## Mean nearest-neighbour distance, density and elastic constant C33 in a set of crystals of three elements

Here are mean nearest-neighbour distance, density and elastic constant C33 for 9 crystals of three elements. Every value was calculated with vdW-DF-cx, using SIESTA.

```
crystal           mean nearest-neighbour distance (Å)  density (g/cm³)  C33 (GPa)
GePbO2 (P4mm)                                  2.1676             7.94       46.3
AlGa2Sb3 (I-4m2)                               2.6809             4.95       77.7
LiNbO3 (R3c)                                   1.9279             4.59      229.0
GaInS2 (P6_3mc)                                2.4621             4.32       45.5
ZnCdTe2 (P3m1)                                 2.7148             5.61       84.7
K5ICl4 (R-3m)                                  3.2045             2.29       22.5
Ni2PI (P-6m2)                                  2.4404             6.81      135.5
ZnSiN2 (P3m1)                                  1.7903             4.76      395.6
ZnCdSe2 (P3m1)                                 2.5237             5.36       99.3
```

Crystals with a higher elastic constant C33 mostly have a smaller mean nearest-neighbour distance, though not in every case. Compare ZnCdTe2 with GaInS2: ZnCdTe2 has the higher elastic constant C33, 84.7 GPa against 45.5 GPa, while its mean nearest-neighbour distance of 2.7148 Å is larger than the 2.4621 Å of GaInS2. The same thing happens with ZnCdSe2 and GePbO2. Although ZnCdSe2 has a higher elastic constant C33 (99.3 GPa vs. 46.3 GPa), its mean nearest-neighbour distance is larger, with 2.5237 Å for ZnCdSe2 against 2.1676 Å for GePbO2. The highest elastic constant C33 in the table belongs to ZnSiN2 at 395.6 GPa, and the lowest to K5ICl4 at 22.5 GPa. If you take the 3 crystals that contain zinc, their elastic constant C33 averages 193.2 GPa, while the rest come to 92.8 GPa.